**Calculated formation energy, mean nearest-neighbour distance and minimum optical phonon frequency of crystals that contain sulfur**

Listed below are the formation energy, mean nearest-neighbour distance and minimum optical phonon frequency of 7 crystals that contain sulfur, as calculated with PBEsol in CP2K 2026.2. No calculation is needed for the mean atomic mass, which follows from the formula alone.

| crystal | structure | formation energy (eV/atom) | mean atomic mass (u) | mean nearest-neighbour distance (Å) | min. optical phonon at Γ (cm⁻¹) |
|---|---|---|---|---|---|
| Pb6Te3SeS2 | Pmmm | −0.406 | 147.42 | 3.13 | −65.81 |
| Hg2SeS | P3m1 | −0.196 | 128.05 | 2.59 | 21.59 |
| CdHgSeS | P3m1 | −0.399 | 106.01 | 2.57 | 27.24 |
| In2TeS | Fmmm | −0.331 | 97.32 | 2.83 | −40.35 |
| Ge6Te2Se3S | C2/m | −0.223 | 80.00 | 2.79 | −101.10 |
| Nb2S5 | C2/m | −0.652 | 49.44 | 2.27 | 22.59 |
| HfTiSe2S2 | C2 | −1.010 | 74.74 | 2.33 | 46.54 |

As a tendency, minimum optical phonon frequency drops as mean nearest-neighbour distance grows. Entries with a larger mean nearest-neighbour distance generally show a lower minimum optical phonon frequency. Against this tendency, Pb6Te3SeS2 has a larger mean nearest-neighbour distance than Ge6Te2Se3S (3.13 Å against 2.79 Å) but a higher minimum optical phonon frequency (−65.81 cm⁻¹ against −101.10 cm⁻¹). Averaged over the 3 crystals that contain tellurium, the minimum optical phonon frequency is −69.09 cm⁻¹, against 29.49 cm⁻¹ for the rest. At the top end of the minimum optical phonon frequency range stands HfTiSe2S2 with 46.54 cm⁻¹. The bottom end is Ge6Te2Se3S with −101.10 cm⁻¹. Where the table gives a negative phonon frequency, read it as imaginary. This indicates that the structure, in the form used here, is not stable.